For 9 crystals that contain aluminium I calculated the minimum optical phonon frequency, mean nearest-neighbour distance and maximum zone-centre phonon frequency without LO shift with PBE, running the calculations in VASP 6.6.1. The results are in the table that follows.

\begin{tabular}{lrrrr}
\hline
crystal & structure & min. optical phonon at Γ (cm⁻¹) & mean nearest-neighbour distance (Å) & max. phonon at Γ, no LO shift (cm⁻¹) \\
\hline
Al2O3 & R3m & 220.2 & 1.8830 & 824.26 \\
AlCoCu & half-Heusler & 198.8 & 2.3976 & 293.51 \\
Al3GaAs2P2 & Fmm2 & 103.8 & 2.4174 & 406.26 \\
ScAlIn2N4 & Cm & 94.2 & 2.0204 & 620.64 \\
SrAlCdSi2 & P3m1 & 72.4 & 2.7298 & 309.62 \\
AlGaInP3 & P3m1 & 59.7 & 2.4142 & 421.37 \\
AlInSe3 & R32 & 56.2 & 2.6227 & 276.01 \\
AlGaIn2O4 & P-3m1 & 42.5 & 2.0644 & 625.87 \\
AlGaBiSb & R3m & 36.4 & 2.7217 & 294.67 \\
\hline
\end{tabular}

As a tendency, the maximum zone-centre phonon frequency without LO shift falls as the mean nearest-neighbour distance rises in this table. The tendency does not hold for Al3GaAs2P2 and AlCoCu. The mean nearest-neighbour distance of Al3GaAs2P2 is 2.4174 Å and that of AlCoCu is 2.3976 Å, but the maximum zone-centre phonon frequency without LO shift of Al3GaAs2P2, 406.26 cm⁻¹, is higher than the 293.51 cm⁻¹ of AlCoCu. I find the largest mean nearest-neighbour distance for SrAlCdSi2, 2.7298 Å, and the smallest for Al2O3, 1.8830 Å.